Point defects in crystals that contain copper and their change in volume per atom and density of states near the Fermi level

Listed here are 20 point defects in crystals that contain copper with their change in volume per atom and density of states near the Fermi level, calculated with PBEsol in Quantum ESPRESSO 7.5.

```
crystal      crystal structure                      defect  change in volume (%)  DOS within 0.4 eV of the Fermi level (states/eV per atom)
SrCuSb                P6_3/mmc                      25% Sc                -6.858                                                        0.3
Sr2CuO3                   Immm                       10% Y                -1.380                                                        0.2
SrCuP                 P6_3/mmc                      25% Ni                -1.098                                                        0.3
MgCu2O3                   Pmmn                     16.7% N                -0.734                                                        0.4
In2Cu3Ag3                 Pmm2                      25% Cd                -0.621                                                        0.3
TiZnNiCu                  P4mm                      25% Fe                -0.531                                                        0.7
SrCu4As2                  R-3m                      25% Si                -0.400                                                        0.3
MgZnCu                    Imma                      25% Cd                -0.249                                                        0.2
AlCoCu            half-Heusler                    12.5% Zn                 0.029                                                        1.2
CuAuSn2                   P3m1                    5.56% Pb                 0.328                                                        0.3
Cu4SnN4                  P-43m                       25% C                 0.349                                                        0.6
Cu2S                  I4_1/amd  Cl-doped, cell of 24 atoms                 0.834                                                        0.1
CuSn                 NiAs type  Zn-doped, cell of 32 atoms                 0.875                                                        0.3
CuAu2Sn3              P6_3/mcm                    16.7% Ag                 1.084                                                        0.4
CdCuO2                    P3m1                      25% Fe                 1.166                                                        0.5
Cu3Ag2Se4                P-43m  Ca-doped, cell of 36 atoms                 1.727                                                        0.6
Al2Cu             antifluorite  Ag-doped, cell of 24 atoms                 2.143                                                        0.3
CuAu                    P4/mmm                      25% Ag                 5.229                                                        0.3
Ni2Cu3                    R-3m                      25% Pt                 6.237                                                        0.8
Ca3Cu2Cl2O4             I4/mmm                       25% P                16.684                                                        0.3
```

Of all entries, Ca3Cu2Cl2O4 with 25% P has the largest change in volume per atom (16.684 %). SrCuSb with 25% Sc has the smallest (-6.858 %). The density of states near the Fermi level and the change in volume per atom show no clear relation in this table. For the 4 crystals that contain strontium, the mean change in volume per atom is -2.434 %, against 2.159 % for the rest.